This table holds calculated maximum atomic spin moment, density of states near the Fermi level and degree of spin polarisation near the Fermi level for 13 crystals that contain chromium. The method is WC, the program FLEUR. All structures had first been relaxed, using PBEsol.

```
crystal	structure	max. spin moment of an atom (μB)	DOS within 0.2 eV of the Fermi level (states/eV per atom)	degree of spin polarisation (%)
MnCr4FeB4	P4/m	1.4	0.8	1.12
HfNbCrN3	P3m1	2.0	0.4	9.00
CrFeB2	Pmc2_1	1.4	0.7	10.91
CrMo2N	P6_3/mmc	1.0	1.1	13.84
CrHg6	Fm-3m	3.8	0.5	17.82
TaNbCrN3	P3m1	2.0	0.4	18.09
CrSb	NiAs type	2.6	0.6	24.61
Cr2Te3	R-3	2.7	0.3	49.41
ZrCrCN	P4/mmm	2.3	0.6	56.86
GdCrGe3	P6_3/mmc	6.8	0.4	65.36
Cr2BiSb3	Pm	2.1	0.6	85.44
SmCrGe3	P6_3/mmc	5.5	2.1	87.48
NdCrO3	cubic perovskite	3.2	1.5	99.46
```

The density of states near the Fermi level is highest for SmCrGe3 and lowest for Cr2Te3, at 2.1 states/eV per atom and 0.3 states/eV per atom. Across this table, degree of spin polarisation near the Fermi level and density of states near the Fermi level are not clearly related.